### Log entry: densities of states near the Fermi level of crystals that contain carbon

This entry collects densities of states near the Fermi level of 12 crystals that contain carbon. We calculated everything with revTPSS, using VASP 6.6.1. Before these calculations, all structures had been relaxed with PBEsol. Mean atomic mass comes straight from the formula, not from the calculations.

```
crystal   structure  mean atomic mass (u)  DOS within 0.2 eV of the Fermi level (states/eV per atom)
VWC2           Pmm2                    65                                                      0.716
Ti4CN         I-4m2                    36                                                      0.509
TaVCN           R3m                    64                                                      0.421
V2Si3C5        P3m1                    25                                                      0.388
GeSn5C4         R3m                    71                                                      0.307
Si2GeC         P3m1                    35                                                      0.250
ZrHfCN       P4/mmm                    74                                                      0.230
FeCS3          R-3c                    33                                                      0.228
Hf2TaC3       P-3m1                    96                                                      0.227
Hf4WC5         R-3m                    96                                                      0.197
Ge3C           P3m1                    57                                                      0.169
Zn2Si2C3        R3m                    32                                                      0.158
```

The density of states near the Fermi level of VWC2 is highest in the table at 0.716 states/eV per atom, while that of Zn2Si2C3 is lowest at 0.158 states/eV per atom. In this table, mean atomic mass and density of states near the Fermi level don't show any clear relation. The mean atomic mass of VWC2 (65 u) is almost that of TaVCN (64 u), while the density of states near the Fermi level is 0.716 states/eV per atom for VWC2 and 0.421 states/eV per atom for TaVCN.